Here are 8 crystals of space group R3 that contain oxygen. We calculated their band gaps with TPSS, using VASP 6.6.1. Before these runs, the structures had already been relaxed, using PBE. The mean atomic mass is just the formula, worked out. No calculation needed. Calculations like these do not show if all these crystals can be made. Some of them exist only on paper.

```
crystal	mean atomic mass (u)	band gap (eV)
Nb2Ag2Se3O3	68.65	0.00
ScAlBi2O6	58.59	3.27
SrMnFeBiO6	50.34	0.34
ScGaIn2O6	44.03	2.33
ScAlIn2O6	39.76	2.74
LuAl2GaO6	39.47	4.15
Li2TaVO6	34.18	2.55
Mn3CrO6	31.28	0.00
```

In this set of crystals, the mean atomic mass and the band gap don't show a clear connection. Split the table. The 3 crystals that contain aluminium have a mean band gap of 3.39 eV. The others have 1.04 eV.